# Formation energy, mean nearest-neighbour distance and maximum zone-centre phonon frequency without LO shift for a set of crystals that contain potassium

Below are the formation energy, mean nearest-neighbour distance and maximum zone-centre phonon frequency without LO shift of 11 crystals that contain potassium. All values come from PET-OMat-S calculations run in UPET.

| crystal | structure | formation energy (eV/atom) | mean nearest-neighbour distance (Å) | max. phonon at Γ, no LO shift (cm⁻¹) |
|---|---|---|---|---|
| KCuWN2 | P-4m2 | 0.1261 | 2.22 | 485 |
| KEuCu5Pd5 | Cmm2 | -0.2091 | 2.63 | 272 |
| KCrSeS | R3m | -0.8821 | 2.66 | 294 |
| K3NaCuCl6 | R-3m | -1.6414 | 2.69 | 204 |
| KPd2As2 | P4/mmm | -0.3976 | 2.74 | 202 |
| K2BiSbS4 | C2/m | -0.7444 | 2.91 | 246 |
| K2SnPbCl6 | P4/mmm | -1.5564 | 3.03 | 237 |
| K4SnP2 | R-3m | -0.1711 | 3.03 | 266 |
| K2In2IBr2Cl | P4mm | -1.2537 | 3.27 | 137 |
| KNdMgHg | F-43m | 0.0287 | 3.43 | 172 |
| KNaInHg | P4/nmm | -0.1076 | 3.48 | 142 |

With some exceptions, the crystals whose maximum zone-centre phonon frequency without LO shift is higher show a smaller mean nearest-neighbour distance. The trend does not hold for K4SnP2 and K3NaCuCl6. Although K4SnP2 has the higher maximum zone-centre phonon frequency without LO shift (266 cm⁻¹ against 204 cm⁻¹), its mean nearest-neighbour distance is larger: 3.03 Å against 2.69 Å. Another exception concerns K2SnPbCl6 and KPd2As2. With 237 cm⁻¹ against 202 cm⁻¹, K2SnPbCl6 has the higher maximum zone-centre phonon frequency without LO shift of the two, but its mean nearest-neighbour distance (3.03 Å) is larger than that of KPd2As2 (2.74 Å).